For 7 selenium vacancies we calculated the maximum shift of a host atom and gap between filled and empty levels with rev-vdW-DF2, using VASP 6.6.1, and collected the results in the table below.

```
crystal     crystal structure                                                                  defect  max. shift of a host atom (Å)  gap between filled and empty levels (eV)
SiSe2                    Ibam   Se vacancy, +1.5% biaxial strain in the (100) plane, cell of 35 atoms                          0.389                                     1.479
GaInSe2                  P3m1                              Se vacancy (site 2 of 4), cell of 31 atoms                          0.271                                     0.377
W2Mo2TeSe7                 Pm                              Se vacancy (site 6 of 7), cell of 23 atoms                          0.138                                     0.539
W2Te3Se                  P3m1                                            Se vacancy, cell of 23 atoms                          0.116                                     0.408
WMoSe4                  P-6m2                             Se vacancy (next to 3 Mo), cell of 23 atoms                          0.054                                     0.239
WMoTeSe3                 P3m1                              Se vacancy (site 1 of 3), cell of 23 atoms                          0.042                                     0.017
MoSe2                P6_3/mmc  Se vacancy, +3.6% biaxial strain in the (0001) plane, cell of 23 atoms                          0.039                                     0.035
```

The largest maximum shift of a host atom here is that of the Se vacancy in SiSe2, 0.389 Å, and the smallest is that of the Se vacancy in MoSe2, 0.039 Å. As a rule, the maximum shift of a host atom is larger where the gap between filled and empty levels is larger. This is a tendency, not a strict law. The Se vacancy in W2Mo2TeSe7 and the Se vacancy in GaInSe2 are an example where the tendency fails: the gap between filled and empty levels of the Se vacancy in W2Mo2TeSe7 is larger (0.539 eV against 0.377 eV), and still its maximum shift of a host atom, 0.138 Å, is smaller than the 0.271 Å found for the Se vacancy in GaInSe2.